Computed work function and density of states near the Fermi level for selected films with (11-20) faces

Using SIESTA with PBE, the work function and density of states near the Fermi level were calculated for each of 15 films with (11-20) faces, and the table records the results. The structures used here had first been relaxed with a different method, PBEsol.

```
crystal         crystal structure    film  work function (eV)  DOS within 0.2 eV of the Fermi level (states/eV per atom)
PdTeSe(11-20)                P3m1   5.8 Å                 4.9                                                        0.3
NiSe(11-20)                   R3m  19.7 Å                 4.8                                                        0.5
AlB2(11-20)                P6/mmm   9.0 Å                 4.7                                                        0.2
Ge3Pb(11-20)                 P3m1   6.3 Å                 4.6                                                        0.5
VGaGe2(11-20)                P3m1   4.1 Å                 4.2                                                        0.5
TaN(11-20)                WC type   7.3 Å                 4.1                                                        0.5
NbVCN(11-20)                 P3m1   7.2 Å                 3.6                                                        0.8
TiNbN2(11-20)               P-6m2   5.8 Å                 3.5                                                        0.6
TaNbC2(11-20)               P-6m2   4.5 Å                 3.4                                                        0.6
Zr2Al(11-20)             P6_3/mmc   4.9 Å                 3.4                                                        1.6
CaMn2P2(11-20)              P-3m1   7.5 Å                 3.3                                                        0.6
LaCuGe(11-20)            P6_3/mmc   6.4 Å                 3.2                                                        0.8
HfTa(11-20)                  R-3m  10.6 Å                 3.0                                                        1.4
YSc(11-20)                WC type  13.8 Å                 2.2                                                        1.9
La2CCl(11-20)                R-3m   5.7 Å                 1.8                                                        0.9
```

Crystals with a higher density of states near the Fermi level mostly had a smaller work function, though the tendency was not strict. For NbVCN(11-20) compared with TaNbC2(11-20), the tendency was reversed. The density of states near the Fermi level was 0.8 states/eV per atom against 0.6 states/eV per atom, while the work function was 3.6 eV against 3.4 eV, so NbVCN(11-20) had the higher density of states near the Fermi level and still the larger work function. Likewise, Zr2Al(11-20) did not follow the pattern. Its density of states near the Fermi level was 1.6 states/eV per atom, higher than the 0.8 states/eV per atom of LaCuGe(11-20), while its work function was 3.4 eV and thus larger than the 3.2 eV found for LaCuGe(11-20). Averaged over the 3 crystals that contain carbon, the work function was 2.9 eV. The remaining crystals averaged 3.8 eV.